## Calculated work function and density of states near the Fermi level of films that contain rhenium

In the table, calculated values of the work function and density of states near the Fermi level are given for 7 films that contain rhenium. The calculations were performed with SIESTA 5.4.2 at the PBEsol level. All structures had been relaxed previously, using PBE.

```
crystal       crystal structure    film  work function (eV)  DOS within 0.2 eV of the Fermi level (states/eV per atom)
Ni4ReMo(100)               C2/m  15.3 Å               4.688                                                       0.91
ReMo(10-10)                R-3m   4.8 Å               4.231                                                       1.22
Fe3Re(0001)            P6_3/mmc   8.1 Å               5.049                                                       1.18
VReSi4(100)                C2/m  11.6 Å               4.450                                                       0.56
NbReSi4(100)               C2/m   7.9 Å               4.830                                                       0.57
Re2C(10-10)            P6_3/mmc   9.9 Å               4.742                                                       0.49
TiRe2Mo(110)            Heusler   8.8 Å               4.390                                                       0.86
```

The extremes of the density of states near the Fermi level are given by ReMo(10-10) with 1.22 states/eV per atom at the upper end and by Re2C(10-10) with 0.49 states/eV per atom at the lower end. No clear relation between the work function and the density of states near the Fermi level is apparent in this table. For the 3 entries that contain molybdenum, the density of states near the Fermi level averages 1.00 states/eV per atom. The remaining entries average 0.70 states/eV per atom.